Crystals of space group C2/c: minimum direct gaps

Table lists 9 crystals of space group C2/c with minimum direct gaps, calculated with PBE0@PBE in GPAW. Geometry from a prior relaxation with PBE. Note on mean atomic mass: derived from the formula only.

```
crystal    minimum direct gap (eV)  mean atomic mass (u)
LiNbO3                       6.369                  29.6
Cs3GaP2                      2.502                  88.4
SrC2                         4.696                  37.2
CaMgSi2O6                    7.537                  21.7
Rb3GaP2                      2.538                  64.7
GeO2                         6.035                  34.9
YTaO4                        6.796                  55.6
SiGe                         1.854                  50.4
K3GaP2                       2.774                  41.5
```

Of all entries, CaMgSi2O6 has the largest minimum direct gap and SiGe the smallest (7.537 eV and 1.854 eV). In most rows a larger minimum direct gap goes with a lower mean atomic mass. YTaO4 and SrC2 go against the trend. Minimum direct gap: 6.796 eV and 4.696 eV. Mean atomic mass: 55.6 u and 37.2 u, so the mean atomic mass of YTaO4 is higher. Rb3GaP2 and SiGe also go against the trend: Rb3GaP2 has the larger minimum direct gap (2.538 eV vs. 1.854 eV), but its mean atomic mass is higher (64.7 u vs. 50.4 u). K3GaP2 2.774 eV, Rb3GaP2 2.538 eV, Cs3GaP2 2.502 eV. Minimum direct gap decreases with each step down the group. Crystals that contain oxygen: 4, mean minimum direct gap 6.684 eV. All others: mean 2.873 eV.